Numerical experiment: density of states near the Fermi level and Fermi velocity of crystals that contain copper

In this experiment 15 crystals that contain copper were calculated with vdW-DF-C09 in SIESTA 5.4.2, and their density of states near the Fermi level and Fermi velocity are set out below. The structures used here come from an earlier relaxation carried out with PBEsol. The mean atomic mass is fixed by the composition and is not an outcome of the calculations.

| crystal | structure | mean atomic mass (u) | DOS within 0.2 eV of the Fermi level (states/eV per atom) | mean Fermi velocity (×10⁵ m/s) |
|---|---|---|---|---|
| AlCoCu2 | P4mm | 53 | 0.5 | 3.49 |
| Ti2CoCu | P4/mmm | 55 | 1.3 | 2.38 |
| NiCu | C2/m | 61 | 1.1 | 2.31 |
| CoNiCu2 | P4mm | 61 | 0.7 | 3.32 |
| CoCu | CsCl type | 61 | 0.8 | 3.21 |
| CoCu3 | Cmmm | 62 | 0.7 | 3.87 |
| Zn2NiCu | Pmmm | 63 | 0.4 | 6.74 |
| Ti2CuRu | P4/mmm | 65 | 1.0 | 2.67 |
| NiCu2Ag | R3m | 73 | 0.5 | 5.40 |
| CoCu2Ag | P-6m2 | 73 | 0.7 | 4.27 |
| LiAlCuAu | F-43m | 74 | 0.3 | 11.96 |
| LiGaCuAu | F-43m | 84 | 0.3 | 11.80 |
| Ti2CuIr | P4/mmm | 88 | 0.9 | 2.16 |
| LiInCuAu | F-43m | 96 | 0.3 | 12.53 |
| LiTlCuAu | F-43m | 118 | 0.3 | 11.94 |

On the whole, the density of states near the Fermi level is lower where the Fermi velocity is higher. The tendency fails for Ti2CoCu relative to Ti2CuIr: the Fermi velocity is higher for Ti2CoCu (2.38 ×10⁵ m/s, as against 2.16 ×10⁵ m/s), whereas the density of states near the Fermi level is higher (1.3 states/eV per atom, as against 0.9 states/eV per atom). A further exception is CoCu2Ag: its Fermi velocity of 4.27 ×10⁵ m/s is higher than the 3.49 ×10⁵ m/s of AlCoCu2, yet its density of states near the Fermi level of 0.7 states/eV per atom is higher than the 0.5 states/eV per atom of AlCoCu2. For the 4 crystals that contain gold, the mean Fermi velocity comes to 12.06 ×10⁵ m/s. The remaining crystals average 3.62 ×10⁵ m/s. Substituting one element down its group changes the Fermi velocity irregularly: LiAlCuAu 11.96 ×10⁵ m/s, LiGaCuAu 11.80 ×10⁵ m/s, LiInCuAu 12.53 ×10⁵ m/s, LiTlCuAu 11.94 ×10⁵ m/s.